The table below lists the change in volume per atom and substitution energy of 9 tantalum-doped crystals that contain carbon, which I calculated with PBEsol in the unnamed code.

| crystal | crystal structure | defect | change in volume (%) | substitution energy (eV) |
|---|---|---|---|---|
| Sc2C | CdI2 type | Ta-doped, cell of 27 atoms | -2.1 | 0.1 |
| Ti8C5 | R-3m | Ta-doped, cell of 26 atoms | 0.3 | 0.2 |
| Nb2WCN2 | Amm2 | Ta-doped, cell of 30 atoms | 0.0 | 0.0 |
| Zr2NbC2N | P-3m1 | Ta-doped, cell of 24 atoms | -0.1 | -0.2 |
| HfNbCN | R3m | Ta-doped, cell of 28 atoms | 0.0 | -0.1 |
| Hf5NbC6 | P-3m1 | Ta-doped, cell of 48 atoms | 0.0 | -0.2 |
| ZrSiC2 | P6_3mc | Ta-doped, cell of 32 atoms | -1.0 | 0.4 |
| Zr3NbC2N2 | R-3m | Ta-doped, cell of 32 atoms | -0.1 | -0.2 |
| Ti6Ga2C | P4/mmm | Ta-doped, cell of 36 atoms | 0.2 | 0.3 |

The change in volume per atom ranges from -2.1 % for Ta-doped Sc2C up to 0.3 % for Ta-doped Ti8C5. If there is a connection between substitution energy and change in volume per atom in these crystals, the table does not show it clearly.